The table lists the minimum direct gaps of 15 crystals that contain selenium, calculated with PBEsol0 in VASP. Geometries were taken from a prior relaxation with PBEsol. The mean atomic mass is not a result of the calculations but follows directly from the chemical formula.

| crystal | minimum direct gap (eV) | mean atomic mass (u) |
|---|---|---|
| RbLiSe (P4/nmm) | 4.10 | 57.1 |
| MgZnSeS (P3m1) | 3.66 | 50.2 |
| AlAgSeS (Cc) | 3.23 | 61.5 |
| Zn2Sn2SeS3 (P3m1) | 2.56 | 67.9 |
| Si3GeP4SeO (P1) | 2.55 | 37.6 |
| ZnCdSe2 (P-4m2) | 2.42 | 83.9 |
| Mg3HgTe3Se (R3m) | 2.17 | 91.9 |
| NaAgSe (P4/nmm) | 1.84 | 69.9 |
| Mg2Hg3Se5 (Imm2) | 1.70 | 104.5 |
| Cd2TeSe (P3m1) | 1.66 | 107.8 |
| ScInSe3 (P6_3/mmc) | 1.49 | 79.3 |
| Zn3HgTe3Se (R3m) | 1.32 | 107.3 |
| Pb2SeS (R-3m) | 1.22 | 131.4 |
| Sr6SeCN2 (P4/mmm) | 1.12 | 64.5 |
| Cs2YAsSe (P-6m2) | 0.89 | 101.7 |

- For the majority of entries, a higher mean atomic mass is accompanied by a smaller minimum direct gap.
- Mg3HgTe3Se and Sr6SeCN2 run counter to this trend. The mean atomic mass is 91.9 u for Mg3HgTe3Se and 64.5 u for Sr6SeCN2, whereas the minimum direct gap is 2.17 eV and 1.12 eV, so that the minimum direct gap of Mg3HgTe3Se is larger despite its higher mean atomic mass.
- RbLiSe has the largest minimum direct gap in the table (4.10 eV), and Cs2YAsSe the smallest minimum direct gap (0.89 eV).

It should be kept in mind that such calculations do not show whether every crystal listed can be made. Some have so far been described only on paper.